We calculated the density of states near the Fermi level, volume per atom and density of 8 crystals of space group P-4m2. The method was PBE. The calculations ran in GPAW. Unlike the other values, the mean atomic mass is fixed by the formula.

```
crystal     DOS within 0.2 eV of the Fermi level (states/eV per atom)  volume per atom (Å³)  density (g/cm³)  mean atomic mass (u)
MnFeNi4Pd2                                                      0.700                  12.6            9.234                 69.80
ZnCuS2                                                          0.678                  19.0            4.212                 48.26
Ta2GeC                                                          0.641                  19.0            9.750                111.64
Zr2Al3In3                                                       0.523                  20.0            6.311                 75.98
Ti2Al3Ru3                                                       0.508                  14.7            6.798                 59.99
AlSbP2                                                          0.340                  25.3            3.455                 52.67
LiTlSnSb2                                                       0.294                  35.4            5.385                114.71
Ge3Sn                                                           0.063                  26.9            5.198                 84.15
```

The volume per atom and the density of states near the Fermi level tend to move in opposite directions. There may be exceptions. Not every pair follows the trend. For ZnCuS2, the volume per atom is 19.0 Å³ and the density of states near the Fermi level is 0.678 states/eV per atom. For Ti2Al3Ru3, they are 14.7 Å³ and 0.508 states/eV per atom. So ZnCuS2 has the larger volume per atom but the higher density of states near the Fermi level.